A table of crystals of space group I4/mmm and their band gap and effective electron mass

This table covers 8 crystals of space group I4/mmm. Its columns show the band gap and effective electron mass. Each value is the result of a calculation with HSE06, done in VASP 6.6.1.

| crystal | band gap (eV) | electron mass (mₑ) |
|---|---|---|
| Bi2SeO2 | 1.1 | 0.2 |
| Ba2HfSe2S2 | 1.4 | 0.3 |
| Ca2SnO4 | 4.6 | 0.4 |
| Ca2PbO4 | 2.8 | 0.4 |
| Ca2GeO4 | 5.1 | 0.4 |
| Ca2HfO4 | 5.1 | 0.5 |
| BaO2 | 3.8 | 0.6 |
| Ca2SiO4 | 6.1 | 0.6 |

In most cases, the crystal with the larger effective electron mass also has the larger band gap. Not every crystal fits. BaO2 has a larger effective electron mass than Ca2GeO4, 0.6 mₑ against 0.4 mₑ. Yet its band gap is smaller, 3.8 eV against 5.1 eV.